We calculated the Poisson's ratio, Young's modulus and bulk modulus of 12 crystals of space group Fm-3m with PET-MAD-S 1.6, using UPET 0.3.1, and collected the results in the table.

| crystal | Poisson's ratio | Young's modulus (GPa) | bulk modulus (GPa) |
|---|---|---|---|
| Li3Mg | 0.3337 | 16.87 | 16.91 |
| Cs2CdPbI6 | 0.3156 | 19.97 | 18.05 |
| Cs2CdPbBr6 | 0.3105 | 27.17 | 23.90 |
| Cs2CdPbCl6 | 0.3199 | 31.16 | 28.84 |
| LaSc3 | 0.3401 | 38.00 | 39.60 |
| Cs2CdPbF6 | 0.3157 | 57.02 | 51.56 |
| RbKCd2F6 | 0.3240 | 68.78 | 65.14 |
| CaSiF6 | 0.3215 | 74.58 | 69.63 |
| Nb3Mo | 0.3909 | 82.60 | 126.21 |
| Mg2CuAuF6 | 0.3215 | 102.69 | 95.89 |
| K2MgZnF6 | 0.2659 | 115.12 | 81.94 |
| Ba2ZrTiO6 | 0.2339 | 257.50 | 161.29 |

Crystals with a higher Young's modulus mostly have a higher bulk modulus as well. An exception is K2MgZnF6: its Young's modulus is higher than that of Nb3Mo (115.12 GPa against 82.60 GPa), yet its bulk modulus is lower (81.94 GPa against 126.21 GPa). Take the 4 crystals that contain lead. Their mean bulk modulus is 30.59 GPa, against 82.08 GPa for the others.